## Results for crystals that contain iron: net spin moment per atom and degree of spin polarisation near the Fermi level

This table collects calculated net spin moment per atom and degree of spin polarisation near the Fermi level for 11 crystals that contain iron, obtained with vdW-DF-C09 in SIESTA 5.4.2. A prior relaxation with PBEsol provided the crystal structures for these calculations. The column for mean atomic mass is derived from the formula alone.

| crystal | mean atomic mass (u) | net moment per atom (μB) | degree of spin polarisation (%) |
|---|---|---|---|
| FeMoSi2 (P2_1) | 52 | 0.072 | 3.5 |
| Ta2MnFe (P4/mmm) | 118 | 0.181 | 57.6 |
| FeNiB2 (Amm2) | 34 | 0.214 | 4.3 |
| FeCoB2 (Pmc2_1) | 34 | 0.254 | 63.7 |
| NaLaTaFeO6 (F-43m) | 49 | 0.449 | 7.6 |
| LaFeO3 (cubic perovskite) | 49 | 0.543 | 64.1 |
| In2Fe3 (R-3m) | 79 | 1.170 | 48.0 |
| InFe2O4 (R-3m) | 42 | 1.282 | 88.8 |
| FeCoNiPt (P2/m) | 92 | 1.351 | 55.1 |
| MnFe2Ni5 (Cmmm) | 58 | 1.362 | 9.8 |
| Fe4Ni3Pt (C2/m) | 74 | 1.595 | 38.6 |

Of all entries, InFe2O4 has the highest degree of spin polarisation near the Fermi level, 88.8 %, and FeMoSi2 the lowest, 3.5 %. The data give no sign of a clear connection between net spin moment per atom and degree of spin polarisation near the Fermi level. Almost the same net spin moment per atom (1.351 μB for FeCoNiPt, 1.362 μB for MnFe2Ni5) goes with a clearly different degree of spin polarisation near the Fermi level (55.1 % against 9.8 %).